Sheets that contain tellurium: band gap and electron affinity

Below are 6 sheets that contain tellurium with their band gap and electron affinity. All values come from PBE calculations run in CP2K. The crystal structures were relaxed beforehand with rev-vdW-DF2.

| crystal | form | band gap (eV) | electron affinity (eV) |
|---|---|---|---|
| SnSb2Te4 | 2 layers | 0.373 | 4.294 |
| PbSb2Te4 | parallel, Te over Te | 0.547 | 3.534 |
| MoTe2 | 3 layers | 0.849 | 3.824 |
| WMoTe4 | 2 layers | 0.983 | 3.655 |
| WTe2 | 4 layers | 1.025 | 2.890 |
| CdMoTeO6 | 2 layers | 3.054 | 4.908 |

Knowing the electron affinity of a crystal in this table says little about its band gap. Of all entries, CdMoTeO6 reaches the largest band gap with 3.054 eV, while SnSb2Te4 stays at 0.373 eV, the smallest value listed.